## Comparison of mean nearest-neighbour distance, Debye temperature, Poisson's ratio and shear modulus across crystals that contain indium

All 7 crystals that contain indium in the table were calculated in VASP with PBE, and the mean nearest-neighbour distance, Debye temperature, Poisson's ratio and shear modulus given are the resulting values.

| crystal | structure | mean nearest-neighbour distance (Å) | elastic Debye temperature (K) | Poisson's ratio | shear modulus (GPa) |
|---|---|---|---|---|---|
| InCuAgPd | P3m1 | 2.741 | 223.34 | 0.3679 | 28.03 |
| InAs | Pa-3 | 2.652 | 228.77 | 0.2752 | 24.99 |
| GaInSbP | Pmm2 | 2.559 | 261.37 | 0.2607 | 28.72 |
| GaIn2As2P | P3m1 | 2.556 | 269.10 | 0.2702 | 29.35 |
| Sc5InN6 | Cmmm | 2.244 | 758.89 | 0.2113 | 136.94 |
| InAlN2 | Pmn2_1 | 1.962 | 543.11 | 0.2755 | 80.28 |
| Al3InO6 | R3 | 1.912 | 725.92 | 0.2697 | 108.93 |

In this set, Al3InO6 has the smallest mean nearest-neighbour distance, at 1.912 Å, and InCuAgPd the largest mean nearest-neighbour distance, at 2.741 Å. Broadly speaking, crystals whose Debye temperature is higher mostly have a smaller mean nearest-neighbour distance. Comparing Sc5InN6 and InAlN2 shows an exception. The Debye temperature is higher for Sc5InN6 (758.89 K) than for InAlN2 (543.11 K). The mean nearest-neighbour distance, however, is larger for Sc5InN6 (2.244 Å) than for InAlN2 (1.962 Å). These results say nothing about whether every crystal here can actually be made. Some are known only from calculations.